## Calculated maximum zone-centre phonon frequency without LO shift, minimum optical phonon frequency, mean nearest-neighbour distance and minimum direct gap for crystals that contain oxygen

We use VASP 6.6.1 to calculate, with PBE, the maximum zone-centre phonon frequency without LO shift, minimum optical phonon frequency, mean nearest-neighbour distance and minimum direct gap of 18 crystals that contain oxygen. The table collects the results.

| crystal | structure | max. phonon at Γ, no LO shift (cm⁻¹) | min. optical phonon at Γ (cm⁻¹) | mean nearest-neighbour distance (Å) | minimum direct gap (eV) |
|---|---|---|---|---|---|
| YTlO3 | R32 | 529 | 93.7 | 2.25 | 1.3 |
| HfGeO3 | cubic perovskite | 615 | -222.3 | 2.22 | 1.9 |
| Li2LuInO4 | I-4m2 | 522 | 83.2 | 2.19 | 2.9 |
| K2TaNbO6 | Fm-3m | 867 | -158.2 | 2.18 | 1.8 |
| LuTaO4 | R-3m | 690 | -66.5 | 2.11 | 2.9 |
| CaZrO3 | P4mm | 582 | 77.5 | 2.10 | 3.9 |
| YGaPbO4 | I4mm | 609 | -68.8 | 2.07 | 1.6 |
| GaInO3 | R32 | 598 | 123.4 | 2.06 | 1.6 |
| MgCd2MoO6 | I4/m | 807 | -154.3 | 2.02 | 1.8 |
| TiSnO4 | I4_1md | 730 | 34.0 | 1.98 | 1.7 |
| ZrGeO4 | P2_1/c | 751 | 29.9 | 1.95 | 2.4 |
| Mg2ZrTiO6 | Amm2 | 865 | -102.5 | 1.93 | 3.1 |
| TiZnO3 | R-3 | 671 | 126.9 | 1.92 | 3.0 |
| ZrSiO4 | P-42_1m | 831 | 36.1 | 1.85 | 2.7 |
| TiO2 | Fd-3m | 969 | 30.0 | 1.82 | 3.2 |
| Li3NO4 | Pnma | 1025 | 97.6 | 1.58 | 5.4 |
| Li4H3BrO3 | P2_1/m | 3670 | 59.5 | 1.48 | 4.6 |
| CsLiH4SO5 | Cm | 3295 | 42.4 | 1.44 | 5.0 |

The minimum direct gap is largest for Li3NO4 and smallest for YTlO3: 5.4 eV against 1.3 eV. On the whole, the crystals with the larger mean nearest-neighbour distance have the smaller minimum direct gap. Compare Li2LuInO4 and TiSnO4. The mean nearest-neighbour distance of Li2LuInO4 is larger, 2.19 Å against 1.98 Å, but its minimum direct gap is larger: 2.9 eV against 1.7 eV. We find a further counterexample in CaZrO3 and ZrSiO4. The mean nearest-neighbour distance of CaZrO3 is larger (2.10 Å compared with 1.85 Å), but the minimum direct gap of CaZrO3 is larger than that of ZrSiO4, at 3.9 eV against 2.7 eV. For CaZrO3 and YGaPbO4, the mean nearest-neighbour distance is almost equal at 2.10 Å and 2.07 Å, whereas the minimum direct gap comes to 3.9 eV and 1.6 eV. On average, the minimum direct gap is 4.5 eV for the 4 crystals that contain lithium and 2.4 eV for the others. We write imaginary phonon frequencies here with a minus sign. Any such entry indicates that this form of the structure is unstable.